### Fermi velocity and density of states near the Fermi level of crystals of two elements

For 9 crystals of two elements I computed the Fermi velocity and density of states near the Fermi level with WC. The calculations were carried out in ABINIT 10.8.3, and the table summarizes the results. I took the crystal structures from earlier relaxations performed with r2SCAN. The mean atomic mass is given for reference and comes from the chemical formula, not from any calculation.

| crystal | structure | mean Fermi velocity (×10⁵ m/s) | DOS within 0.2 eV of the Fermi level (states/eV per atom) | mean atomic mass (u) |
|---|---|---|---|---|
| GaSb | I-4m2 | 11.88 | 0.4 | 95.7 |
| PtSb | rock salt | 11.36 | 0.5 | 158.4 |
| PtSb | NiAs type | 7.90 | 0.5 | 158.4 |
| ReW3 | Immm | 6.16 | 0.7 | 184.4 |
| AlMo | Cmmm | 6.07 | 0.6 | 61.5 |
| IrRu3 | Pmm2 | 5.79 | 0.8 | 123.9 |
| MoB | Cmcm | 5.79 | 0.5 | 53.4 |
| RhRu3 | Pmm2 | 5.05 | 0.9 | 101.5 |
| TiAl | CsCl type | 2.68 | 1.2 | 37.4 |

The calculated density of states near the Fermi level is lowest for GaSb, with 0.4 states/eV per atom, and highest for TiAl, with 1.2 states/eV per atom. As a rule, though not without exception, a crystal with a higher density of states near the Fermi level has a lower Fermi velocity here. An exception is ReW3: its density of states near the Fermi level of 0.7 states/eV per atom is higher than that of MoB (0.5 states/eV per atom), but its Fermi velocity is higher, 6.16 ×10⁵ m/s compared with 5.79 ×10⁵ m/s. Splitting the table, the 3 crystals that contain antimony average 0.5 states/eV per atom in density of states near the Fermi level, while the others average 0.8 states/eV per atom.